### Films that contain zirconium: mean nearest-neighbour distance and surface energy

This table holds calculated mean nearest-neighbour distance and surface energy of 10 films that contain zirconium. Method: MACE-MPA-0, program: MACE.

```
crystal          crystal structure    film  mean nearest-neighbour distance (Å)  surface energy (J/m²)
ZrGe(100)                     Pnma  14.0 Å                               2.6751                    1.9
ZrRuP(10-10)                 P-62m  22.2 Å                               2.5355                    2.0
ZrTiSi2(010)                P2_1/m   5.5 Å                               2.4990                    1.9
ZrTaIr2Si2(100)             Pmn2_1   7.8 Å                               2.4899                    2.6
ZrHfCo4Si4(010)               C2/m   5.6 Å                               2.3359                    2.4
ZrHf2CN2(001)               I4/mmm  13.9 Å                               2.2381                    1.4
ZrTaC2(110)                 P4/mmm   6.9 Å                               2.2373                    2.0
ZrTa2C3(010)                  Pmmn   6.8 Å                               2.1933                    2.0
Zr2HfTiN2(010)                Amm2   3.8 Å                               2.1430                    1.9
ZrTiN(100)                  Pmn2_1   6.3 Å                               2.0546                    2.1
```

No clear trend links the surface energy to the mean nearest-neighbour distance in these crystals. ZrGe(100) has the largest mean nearest-neighbour distance in the table, 2.6751 Å, and ZrTiN(100) the smallest, 2.0546 Å.